I ran PBE+D3(BJ) calculations in GPAW for 16 sheets that contain vanadium, and the table collects their net spin moment per atom and mean nearest-neighbour distance.

```
crystal,form,net moment per atom (μB),mean nearest-neighbour distance (Å)
VAlSe4,single layer,0.02,2.4918
VAlSe2S2,2 layers,0.06,2.3797
VInSe4,single layer,0.08,2.5395
TiVS4,2 layers,0.08,2.3649
VSn2S6,2 layers,0.11,2.4517
VPt2Se6,single layer,0.12,2.5152
Hf2VSe2S4,2 layers,0.12,2.4847
VSnS4,2 layers,0.13,2.3965
V2WMoO10,single layer,0.14,1.7189
HfVS4,2 layers,0.17,2.4144
HfVSe4,2 layers,0.19,2.5527
ZrHfVSe6,single layer,0.20,2.6776
VAsBr,"turned 180°, As over V",0.25,2.5113
VS2,4 layers,0.27,2.3472
VSeS,2 layers,0.30,2.3934
VOF,single layer,0.67,1.9678
```

The largest mean nearest-neighbour distance in the table belongs to ZrHfVSe6 (2.6776 Å), the smallest to V2WMoO10 (1.7189 Å). In this set, mean nearest-neighbour distance and net spin moment per atom do not seem to be related in any clear way.